Calculated formation energy, longitudinal speed of sound and Debye temperature of crystals of space group P1

The following table contains the formation energy, longitudinal speed of sound and Debye temperature of 14 crystals of space group P1. All values are calculated, using MACE-MPA-0 in MACE 0.3.16.

| crystal | formation energy (eV/atom) | longitudinal speed of sound (km/s) | elastic Debye temperature (K) |
|---|---|---|---|
| Mg3ZnSi4N8 | -1.14 | 9.415 | 817 |
| ZnCd3Si2Ge2O12 | -1.76 | 7.116 | 608 |
| Sc7Ga5Ge6O30 | -2.54 | 6.965 | 519 |
| Sc3AlGa4O12 | -2.74 | 6.942 | 525 |
| TaSbO5 | -2.22 | 6.739 | 490 |
| ScInSiSnO7 | -2.47 | 5.855 | 417 |
| Ta5NbCN2 | -0.78 | 5.572 | 389 |
| Na7LiB4O10 | -2.22 | 5.432 | 406 |
| Li4GeSn3N4O4 | -1.05 | 5.102 | 417 |
| Si2GeSnO8 | -2.30 | 4.801 | 356 |
| Ga5SbAs2N2 | -0.15 | 4.180 | 282 |
| Zn3Al6In | 0.08 | 4.119 | 209 |
| SiGe2SnO8 | -2.01 | 4.016 | 306 |
| SiGeSnO6 | -2.08 | 3.916 | 315 |

The longitudinal speed of sound ranges from 3.916 km/s for SiGeSnO6 to 9.415 km/s for Mg3ZnSi4N8. A higher longitudinal speed of sound generally goes together with a higher Debye temperature in this table. Ta5NbCN2 and Li4GeSn3N4O4 run against this tendency. Ta5NbCN2 has the higher longitudinal speed of sound of the two (5.572 km/s against 5.102 km/s), yet its Debye temperature is lower (389 K against 417 K).